The table lists 10 films with (100) faces. For each crystal it gives the minimum direct gap and ionisation energy. All values were calculated with HSE06@PBE in GPAW 26.7.0. The structures used here come from a relaxation with PBE.

| crystal | crystal structure | film | minimum direct gap (eV) | ionisation energy (eV) |
|---|---|---|---|---|
| Zn3SO2(100) | Imm2 | 5.2 Å | 3.4 | 7.2 |
| MgZnF4(100) | P-42_1m | 7.1 Å | 6.9 | 10.8 |
| Al2GaAs3(100) | I-4m2 | 6.1 Å | 1.3 | 5.6 |
| Al2Ga3As3P2(100) | Imm2 | 8.0 Å | 1.9 | 5.7 |
| InHO2(100) | Pmn2_1 | 16.7 Å | 3.1 | 7.7 |
| BaClF(100) | P4/nmm | 4.4 Å | 7.0 | 8.4 |
| SiGeO4(100) | C2 | 4.2 Å | 6.3 | 9.6 |
| Mg2Zn2ClF7(100) | – | 13 Å, Cl at the surface | 2.8 | 7.9 |
| Ag2IBr(100) | P4/nmm | 8.6 Å | 2.4 | 6.5 |
| ZrO2(100) | Pca2_1 | 10.6 Å | 5.6 | 8.3 |

The ionisation energy mostly grows with the minimum direct gap. A few crystals may break this pattern. An exception: Zn3SO2(100) has a minimum direct gap of 3.4 eV, above the 2.8 eV of Mg2Zn2ClF7(100). Its ionisation energy, 7.2 eV, is lower than the 7.9 eV of Mg2Zn2ClF7(100). The 3 crystals that contain fluorine have a mean minimum direct gap of 5.6 eV. The remaining crystals average 3.4 eV. The largest minimum direct gap belongs to BaClF(100), with 7.0 eV. The smallest belongs to Al2GaAs3(100), with 1.3 eV.